Table of band gap and effective electron mass for crystals that contain zirconium

Below are the band gap and effective electron mass of 12 crystals that contain zirconium. All values were calculated with revPBE using SIESTA. For the geometry, we relied on structures relaxed earlier with PBE.

\begin{tabular}{lrrr}
\hline
crystal & structure & band gap (eV) & electron mass (mₑ) \\
\hline
ZrHf3O8 & P-1 & 4.4 & 0.946 \\
La4Zr3HfO14 & R-3m & 4.1 & 1.095 \\
ZrHf2SnO8 & I-42m & 3.6 & 0.928 \\
Zr2PtSnS8 & C2/c & 0.7 & 0.703 \\
Zr3HfO8 & P1 & 3.7 & 1.614 \\
Ba2ZrTiO6 & P4/mmm & 2.2 & 0.629 \\
LiZr2BiO6 & P4/mmm & 1.9 & 0.471 \\
SrCaZr2O6 & P4/mmm & 3.3 & 0.516 \\
La2Zr2O7 & Fd-3m & 4.0 & 1.082 \\
ZrHf3O8 & P1 & 3.9 & 1.561 \\
ZrHfSn2O8 & I-4 & 3.0 & 0.426 \\
ZrHfO4 & P2\_1 & 3.7 & 1.520 \\
\hline
\end{tabular}

As a rough rule here, the larger the band gap, the larger the effective electron mass. A case that breaks the pattern is ZrHf3O8 (P-1) next to Zr3HfO8. Its band gap is larger, 4.4 eV compared with 3.7 eV, and still its effective electron mass is smaller, 0.946 mₑ compared with 1.614 mₑ. Of the crystals in the table, ZrHf3O8 (P-1) has the largest band gap, at 4.4 eV, and Zr2PtSnS8 the smallest, at 0.7 eV. The 7 crystals that contain hafnium have a mean band gap of 3.8 eV, compared with 2.4 eV for the rest.